# Band gap, effective hole mass and volume per atom in crystals of two elements

This table holds band gap, effective hole mass and volume per atom of 7 crystals of two elements. Each value is an LDA+SOC result from VASP.

| crystal | band gap (eV) | hole mass (mₑ) | volume per atom (Å³) |
|---|---|---|---|
| InP (zinc blende) | 0.564 | 0.111 | 24.78 |
| BP (zinc blende) | 1.148 | 0.282 | 11.38 |
| GaP (zinc blende) | 1.369 | 0.212 | 19.64 |
| AlP (zinc blende) | 1.406 | 0.345 | 20.16 |
| Li2Te (antifluorite) | 2.011 | 0.395 | 21.58 |
| Li2Se (antifluorite) | 2.619 | 0.523 | 16.89 |
| Li2S (antifluorite) | 3.104 | 0.679 | 14.56 |

Effective hole mass and band gap tend to rise together. A larger effective hole mass usually comes with a larger band gap. BP and GaP go against this. BP has the larger effective hole mass (0.282 mₑ against 0.212 mₑ), yet its band gap is smaller: 1.148 eV against 1.369 eV. No steady trend in effective hole mass appears down the group: BP 0.282 mₑ, AlP 0.345 mₑ, GaP 0.212 mₑ, InP 0.111 mₑ. Of all entries, Li2S shows the largest effective hole mass (0.679 mₑ) and InP the smallest (0.111 mₑ). Averaged over the 4 crystals that contain phosphorus, the effective hole mass comes to 0.237 mₑ. Over the others it comes to 0.532 mₑ.